## Values of density and volume per atom in crystals of four elements

The density and volume per atom of 7 crystals of four elements are given in the table. All of them were obtained from calculations with r2SCAN in VASP.

| crystal | structure | density (g/cm³) | volume per atom (Å³) |
|---|---|---|---|
| Al4Ni2CuIr | Pmm2 | 8.0 | 12.50 |
| CdCu2SnO4 | P-3m1 | 6.0 | 14.53 |
| SrSn2PbO6 | P-6m2 | 6.9 | 15.21 |
| Cs2PtH3F3 | Fmm2 | 5.0 | 19.38 |
| HfPt2SnS8 | C2/m | 6.0 | 21.73 |
| MgAg2GeSe4 | I-42m | 5.0 | 25.84 |
| BeSn2PbAs4 | I-4 | 5.7 | 27.45 |

There is a tendency for a larger volume per atom to go with a lower density. It is a tendency, not a strict rule. An example that does not fit is BeSn2PbAs4, whose volume per atom of 27.45 Å³ is larger than the 19.38 Å³ of Cs2PtH3F3, while its density, at 5.7 g/cm³, is higher than the 5.0 g/cm³ of Cs2PtH3F3. BeSn2PbAs4 is denser than Cs2PtH3F3 even with its larger volume per atom. The whole explanation is atomic mass: the mean for BeSn2PbAs4 is 94.17 u, for Cs2PtH3F3 it is 57.88 u. Density being mean atomic mass over volume per atom, the heavier atoms decide it.